## Computed surface energy and work function for a set of films that contain zirconium

The table lists the surface energy and work function of 6 films that contain zirconium, calculated with r2SCAN+SOC in the unnamed code.

<table>
<tr><th>crystal</th><th>crystal structure</th><th>film</th><th>surface energy (J/m²)</th><th>work function (eV)</th></tr>
<tr><td>ZrB2(10-11)</td><td>P6/mmm</td><td>6.5 Å</td><td>2.9</td><td>4.0</td></tr>
<tr><td>Zr2WSi2(100)</td><td>P4/mbm</td><td>6.7 Å</td><td>2.7</td><td>3.9</td></tr>
<tr><td>Zr2TaGe2(100)</td><td>P4/mbm</td><td>10.4 Å</td><td>2.5</td><td>3.8</td></tr>
<tr><td>ZrHfC2(110)</td><td>P4/mmm</td><td>9.4 Å</td><td>1.8</td><td>4.0</td></tr>
<tr><td>Zr2S(11-20)</td><td>CdI2 type</td><td>3.5 Å</td><td>1.7</td><td>3.7</td></tr>
<tr><td>ZrN(001)</td><td>rock salt</td><td>4.6 Å</td><td>1.6</td><td>2.6</td></tr>
</table>

Where the surface energy is higher, the work function is mostly larger too. Compare Zr2WSi2(100) and ZrHfC2(110). The surface energy is higher for Zr2WSi2(100) (2.7 J/m²) than for ZrHfC2(110) (1.8 J/m²), while the work function is smaller for Zr2WSi2(100) (3.9 eV) than for ZrHfC2(110) (4.0 eV).